For 15 crystals of two elements, I give the densities of states near the Fermi level below. These are calculated values, obtained with PBE+SOC as implemented in FLEUR. The geometries come from an earlier relaxation with PBEsol. I took the mean atomic mass from the formula, not from the calculations.

```
crystal     structure  DOS within 0.2 eV of the Fermi level (states/eV per atom)  mean atomic mass (u)
AlCu        NiAs type                                                        0.3                    45
MoSi2          I4/mmm                                                        0.1                    51
Ti2Mo3           R-3m                                                        0.9                    77
Ti3W             P2/m                                                        1.4                    82
CuSn        NiAs type                                                        0.5                    91
In3Ni2          P-3m1                                                        0.3                    92
Nb2Mo3           R-3m                                                        0.6                    95
HfC         rock salt                                                        0.1                    95
LiAg7           Fm-3m                                                        0.3                    95
CuSn4            Ccce                                                        0.4                   108
CdAg            Fd-3m                                                        0.3                   110
NiW2         fluorite                                                        1.2                   142
IrSn2        fluorite                                                        0.4                   143
Sn2Pb    antifluorite                                                        0.4                   148
LiPt7           Fm-3m                                                        1.1                   172
```

There is no evident trend connecting the density of states near the Fermi level with the mean atomic mass in these data.